This entry collects work function and density of states near the Fermi level for 9 films with (110) faces. None of the values is measured: I calculated all of them in VASP with LDA. The structures used here had been relaxed beforehand with r2SCAN, not with the method of the calculations themselves.

| crystal | crystal structure | film | work function (eV) | DOS within 0.2 eV of the Fermi level (states/eV per atom) |
|---|---|---|---|---|
| Li2CdGe(110) | Heusler | 4.5 Å | 3.69 | 0.322 |
| Ag4TeSe5(110) | I4/m | 18.5 Å | 5.16 | 0.489 |
| TiSi2(110) | Fddd | 6.2 Å | 4.99 | 0.503 |
| TaAlCu2(110) | P4/mmm | 10.1 Å | 4.61 | 0.632 |
| IrO2(110) | Pa-3 | 8.6 Å | 5.60 | 0.676 |
| NiW(110) | P4/mmm | 7.5 Å | 4.70 | 0.941 |
| Ra(110) | bcc | 17.9 Å | 2.52 | 1.058 |
| MgSc(110) | CsCl type | 15.1 Å | 3.90 | 1.467 |
| PdPt2(110) | I4/mmm | 9.8 Å | 5.83 | 1.862 |

Sorting the crystals by density of states near the Fermi level brings no clear order into their work function. No crystal here exceeds the work function of PdPt2(110), which is 5.83 eV, and none falls below that of Ra(110), which is 2.52 eV.